With r2SCAN in VASP 6.6.1, the maximum atomic spin moments were calculated for 11 crystals that contain potassium, and the table collects the results. The geometries come from an earlier relaxation with PBE+U. The mean atomic mass is not a result of the calculations but follows from the formula.

```
crystal,structure,mean atomic mass (u),max. spin moment of an atom (μB)
K3Mn2ZnF9,P4/mmm,30.9,4.6
KMn2F6,Imma,29.2,4.5
KMgFeF6,Imma,25.9,4.3
K3FeSi2O7,P6_3/mmc,26.3,4.2
CsKMn2F8,P4/n,36.2,3.8
KMnTl2F6,P-1,61.7,3.8
K2CrNiF7,Imma,29.3,2.9
KCr3F10,Fdd2,27.5,2.9
K2ZrCo3F12,R-3m,31.9,2.8
KNi2F7,Cmmm,28.9,2.1
KV6O15F,Amm2,26.2,0.0
```

Of the crystals listed, K3Mn2ZnF9 has the largest maximum atomic spin moment, at 4.6 μB, and KV6O15F the smallest maximum atomic spin moment, at 0.0 μB. No clear relation between mean atomic mass and maximum atomic spin moment emerges from the table. For the 4 crystals that contain manganese, the maximum atomic spin moment averages 4.2 μB. The remaining crystals average 2.7 μB.